**Crystals that contain cadmium: band gaps**

Calculated with PBEsol+D3(BJ) in GPAW, the band gaps of 10 crystals that contain cadmium are collected in the table below. The crystal structures had been relaxed with PBE+D3(BJ) before these calculations. From the formula alone follows the mean atomic mass, which is therefore not a calculated quantity.

| crystal | band gap (eV) | mean atomic mass (u) |
|---|---|---|
| Cd3HgBr3Cl5 (Cm) | 2.34 | 80 |
| CdS (rock salt) | 0.16 | 72 |
| CdBr2 (R-3m) | 2.63 | 91 |
| ZnCdSnO3 (P4mm) | 0.24 | 57 |
| CdHg3Cl8 (P-42m) | 1.70 | 83 |
| CdPO3 (R3) | 1.36 | 38 |
| CdHg3Br8 (P-42m) | 1.41 | 113 |
| CdBrCl (Cm) | 2.77 | 76 |
| CdS (wurtzite) | 1.05 | 72 |
| Ga2CdSnO6 (P-3m1) | 0.00 | 47 |

In general, a larger band gap goes with a higher mean atomic mass in this table. The tendency does not hold for CdBrCl and CdHg3Br8. Of the two, CdBrCl has the larger band gap (2.77 eV against 1.41 eV), while its mean atomic mass is lower: 76 u against 113 u. Some of these crystals exist only on paper, and calculations like these do not tell whether all of them can be made.